This table holds calculated Poisson's ratio, volume per atom and bulk modulus for 9 crystals that contain iron. The method was EAM, and the program was LAMMPS.

```
crystal             Poisson's ratio  volume per atom (Å³)  bulk modulus (GPa)
Fe7Ni (Pmmm)                   0.32                 11.45              191.70
Fe6CoPt (P4/mmm)               0.32                 11.50              209.68
Fe2CoCu (I4/mmm)               0.36                 11.70              130.70
Fe2CoPt (Cmmm)                 0.38                 11.92              171.07
Fe2Co2Pt (R3m)                 0.37                 12.01              156.57
AlFeCo2 (Heusler)              0.33                 12.15              173.36
Fe2CoNi2Pt3 (Cmmm)             0.38                 12.21              195.95
Fe2Co5Pt3 (P3m1)               0.37                 12.54              190.09
FePd (CsCl type)               0.38                 13.15              170.22
```

Of all entries, FePd has the largest volume per atom (13.15 Å³) and Fe7Ni the smallest (11.45 Å³). As a rule, though not in every case, the crystals with a larger volume per atom also have a higher Poisson's ratio. An exception is Fe2Co5Pt3. Its volume per atom, 12.54 Å³, is larger than that of Fe2CoPt, 11.92 Å³, but its Poisson's ratio, 0.37, is lower than the 0.38 of Fe2CoPt.